This table gives 12 crystals of space group P-6m2 that contain bromine with their volume per atom, density and density of states near the Fermi level, calculated in Quantum ESPRESSO 7.5 with rev-vdW-DF2.

| crystal | volume per atom (Å³) | density (g/cm³) | DOS within 0.2 eV of the Fermi level (states/eV per atom) |
|---|---|---|---|
| WBiBr | 23.410 | 11.18 | 0.852 |
| WSbBr | 22.246 | 9.59 | 0.778 |
| WAsBr | 19.920 | 9.41 | 0.758 |
| WPBr | 18.410 | 8.86 | 0.888 |
| WMoBr2N2 | 14.933 | 8.67 | 0.874 |
| ZnPbBiBr | 29.600 | 7.87 | 0.286 |
| WMoP2Br2 | 18.664 | 7.44 | 0.989 |
| RuWP2Br2 | 19.241 | 7.29 | 1.205 |
| NbWP2Br2 | 19.390 | 7.12 | 0.726 |
| Tl2SbBr | 42.673 | 5.94 | 0.273 |
| Ga2BiBr | 30.943 | 5.75 | 0.258 |
| Ga2SbBr | 29.965 | 4.73 | 0.222 |

Volume per atom spans from 14.933 Å³ for WMoBr2N2 to 42.673 Å³ for Tl2SbBr. On the whole, volume per atom runs against density of states near the Fermi level: the higher the density of states near the Fermi level, the smaller the volume per atom, with exceptions. WBiBr and NbWP2Br2 go against this: WBiBr has the higher density of states near the Fermi level (0.852 states/eV per atom against 0.726 states/eV per atom) but the larger volume per atom (23.410 Å³ against 19.390 Å³). Volume per atom increases steadily down the group (WPBr 18.410 Å³, WAsBr 19.920 Å³, WSbBr 22.246 Å³, WBiBr 23.410 Å³). Volume per atom averages 19.527 Å³ over the 8 crystals that contain tungsten and 33.295 Å³ over the remaining ones.